The following values are calculated, not measured: ionisation energy and band gap for 10 films with (11-20) faces, obtained with HSE06@PBE in GPAW. Structural relaxation was carried out separately, with PBEsol, prior to these calculations.

| crystal | crystal structure | film | ionisation energy (eV) | band gap (eV) |
|---|---|---|---|---|
| MgCdTeS(11-20) | P3m1 | 4.3 Å | 6.64 | 3.5 |
| NaSnN(11-20) | P6_3mc | 5.0 Å | 3.38 | 1.4 |
| Al2Ga4Sb3As3(11-20) | – | 8 Å, Sb at the surface | 4.84 | 1.0 |
| GaInSb2(11-20) | – | 9 Å, Sb at the surface | 5.00 | 1.4 |
| Si2Ge(11-20) | P3m1 | 5.9 Å, H-capped | 5.16 | 2.2 |
| GaIn2P3(11-20) | P3m1 | 4.1 Å | 5.87 | 2.5 |
| Al4Ga2Sb3As3(11-20) | – | 9 Å, As at the surface | 5.23 | 1.4 |
| AlAgO2(11-20) | R-3m | 4.3 Å | 6.20 | 2.8 |
| CsLuS2(11-20) | P6_3/mmc | 3.9 Å | 5.77 | 4.0 |
| Cd2SeS(11-20) | R3m | 8.4 Å | 6.43 | 2.4 |

Crystals with a larger band gap tend to have a higher ionisation energy as well, although the trend is not strict. An exception is CsLuS2(11-20): its band gap (4.0 eV) is larger than that of Cd2SeS(11-20) (2.4 eV), yet its ionisation energy (5.77 eV) is lower than that of Cd2SeS(11-20) (6.43 eV).